## Calculated Debye temperature, formation energy and shear modulus of crystals of space group P4/mmm

Below are calculated values of Debye temperature, formation energy and shear modulus for 9 crystals of space group P4/mmm. The calculations used PBE in the unnamed plane-wave code.

| crystal | elastic Debye temperature (K) | formation energy (eV/atom) | shear modulus (GPa) |
|---|---|---|---|
| NaLiSc2Te4 | 251.61 | −1.0332 | 25 |
| Pd2SiGe | 217.66 | −0.2440 | 22 |
| BaMg4Si3 | 439.53 | −0.2912 | 42 |
| Cu2AgSn | 213.08 | 0.0781 | 23 |
| SrCaSn2O6 | 534.10 | −2.0953 | 84 |
| TaAlRu2 | 436.66 | −0.6626 | 120 |
| Ba2TiRuO6 | 525.84 | −2.4309 | 93 |
| MgZnSe2 | 324.44 | −0.8093 | 36 |
| Hf3NbO8 | 496.03 | −3.0856 | 105 |

Of all entries, Cu2AgSn shows the highest formation energy (0.0781 eV/atom). The lowest formation energy belongs to Hf3NbO8 (−3.0856 eV/atom). Sorting by Debye temperature roughly sorts by formation energy in the opposite direction. The match is not exact. BaMg4Si3 has a higher Debye temperature than NaLiSc2Te4, at 439.53 K against 251.61 K. Yet its formation energy is higher, at −0.2912 eV/atom against −1.0332 eV/atom. Likewise, SrCaSn2O6 has a higher Debye temperature than Hf3NbO8, at 534.10 K compared with 496.03 K. Its formation energy of −2.0953 eV/atom is nevertheless higher than the −3.0856 eV/atom of Hf3NbO8. Split the table into the 3 crystals that contain oxygen and the rest. The mean formation energy is −2.5373 eV/atom for the first group and −0.4937 eV/atom for the second.